Here I collect 16 crystals of space group Pm-3m and give their effective electron mass, mean nearest-neighbour distance and density, each calculated with PBE using GPAW 26.7.0.

| crystal | electron mass (mₑ) | mean nearest-neighbour distance (Å) | density (g/cm³) |
|---|---|---|---|
| Na3ClO | 0.36 | 2.458 | 2.14 |
| Ca3MgS4 | 0.25 | 2.810 | 2.55 |
| CaMg3S4 | 0.34 | 2.688 | 2.58 |
| Li8TeO3 | 0.53 | 2.232 | 2.66 |
| Na4BrF3 | 0.48 | 2.606 | 2.69 |
| Na3BrO | 0.30 | 2.496 | 2.79 |
| Ca3NF3 | 0.48 | 2.406 | 2.85 |
| Na4Br3Cl | 0.34 | 2.977 | 2.89 |
| Na4Br3F | 0.37 | 2.912 | 2.95 |
| Na3AgO | 0.19 | 2.526 | 3.15 |
| Na3IO | 0.27 | 2.565 | 3.31 |
| Mg3CdO4 | 0.25 | 2.218 | 4.74 |
| Na3AuO | 0.25 | 2.499 | 4.76 |
| Ba3PbTe4 | 0.18 | 3.485 | 5.54 |
| Ag4Br3Cl | 0.21 | 2.895 | 6.05 |
| CaPb3Se4 | 0.12 | 3.078 | 6.96 |

The largest effective electron mass in the table belongs to Li8TeO3, at 0.53 mₑ, and the smallest to CaPb3Se4, at 0.12 mₑ. As a tendency, the effective electron mass falls as the density rises in this table. Compare Na4Br3F with Ca3MgS4. Although Na4Br3F has the higher density, 2.95 g/cm³ against 2.55 g/cm³, its effective electron mass of 0.37 mₑ is larger than that of Ca3MgS4, 0.25 mₑ. The tendency is likewise broken by Ca3NF3 and CaMg3S4: the density is higher for Ca3NF3 (2.85 g/cm³) than for CaMg3S4 (2.58 g/cm³), but the effective electron mass is larger for Ca3NF3 (0.48 mₑ) than for CaMg3S4 (0.34 mₑ). If I take the 3 crystals that contain fluorine, their effective electron masses average 0.44 mₑ. For the rest of the table the average is 0.28 mₑ.